The density of states near the Fermi level, outward shift of the neighbours and maximum shift of a host atom shown here for 20 point defects in crystals that contain selenium are calculated values. VASP was used, with rev-vdW-DF2 as the method.

```
crystal      crystal structure                                                defect  DOS within 0.4 eV of the Fermi level (states/eV per atom)  mean outward shift of neighbours (Å)  max. shift of a host atom (Å)
NbMoSe2S2                P-6m2                          Mo vacancy, cell of 23 atoms                                                       0.71                                   0.0                          0.026
NbBSe                     R-3m                          Se vacancy, cell of 23 atoms                                                       0.27                                   0.0                          0.047
NbW3Se8                   Pmm2            Se vacancy (site 1 of 4), cell of 23 atoms                                                       0.40                                  −0.1                          0.095
Pd2TeSe3                    Pc  Pd vacancy (next to 4 Se and 2 Te), cell of 23 atoms                                                       0.58                                   0.0                          0.106
CrPtSe4                  P-3m1                   Se-on-Cr antisite, cell of 24 atoms                                                       0.31                                   0.1                          0.112
TaPtSe4                  P-3m1                   Se-on-Pt antisite, cell of 24 atoms                                                       0.35                                   0.1                          0.127
Pt2TeSeS2                 P3m1             S vacancy (site 2 of 2), cell of 23 atoms                                                       0.32                                   0.0                          0.142
Nb2WMoSe8                 Pmm2  Se vacancy (next to 2 Mo and 1 Nb), cell of 23 atoms                                                       0.50                                  −0.1                          0.171
Ta2PdSe6                  C2/m                   Pd-on-Ta antisite, cell of 27 atoms                                                       0.29                                   0.1                          0.196
PtMoTeSe3                 P3m1                   Te-on-Pt antisite, cell of 24 atoms                                                       0.44                                   0.2                          0.205
TaMoTeSe3                 P3m1     Mo-on-Se antisite (site 1 of 3), cell of 24 atoms                                                       0.30                                  −0.2                          0.206
TaMoSeS3                  P3m1                    S-on-Ta antisite, cell of 24 atoms                                                       0.16                                   0.1                          0.260
TaMoSe4                  P-6m2    Mo-on-Se antisite (next to 3 Ta), cell of 24 atoms                                                       0.23                                  −0.1                          0.277
NbMoSe3S                  P3m1     Mo-on-Se antisite (site 1 of 3), cell of 24 atoms                                                       0.51                                  −0.2                          0.290
VMoSe2S2                 P-6m2                    Mo-on-S antisite, cell of 24 atoms                                                       0.52                                  −0.2                          0.304
Bi3Sb3Se4S2               P3m1            Sb vacancy (site 3 of 3), cell of 35 atoms                                                       0.30                                   0.0                          0.379
ZrMoTe2Se2                  Pm            Se vacancy (site 2 of 2), cell of 23 atoms                                                       0.56                                  −0.1                          0.383
Ti2SeSO                  P-6m2            Ti vacancy (3-fold site), cell of 29 atoms                                                       0.48                                   0.4                          0.418
PtSnSe4                   P2/m                          Pt vacancy, cell of 23 atoms                                                       0.31                                   0.1                          0.538
Mo2Sn2Se7S                P3m1            Se vacancy (site 2 of 7), cell of 35 atoms                                                       0.51                                   0.3                          1.644
```

For the Mo vacancy in NbMoSe2S2, a density of states near the Fermi level of 0.71 states/eV per atom is calculated, which is the highest in the table. The lowest density of states near the Fermi level is that of the S-on-Ta antisite in TaMoSeS3, 0.16 states/eV per atom. No clear relation between density of states near the Fermi level and outward shift of the neighbours is seen in this table.

The Mo-on-S antisite in VMoSe2S2 and the Se vacancy in Mo2Sn2Se7S have nearly the same density of states near the Fermi level (0.52 states/eV per atom and 0.51 states/eV per atom) but clearly different outward shift of the neighbours values (−0.2 Å and 0.3 Å). Averaged over the 5 crystals that contain tantalum, the density of states near the Fermi level is 0.27 states/eV per atom. For the remaining crystals, the average is 0.45 states/eV per atom.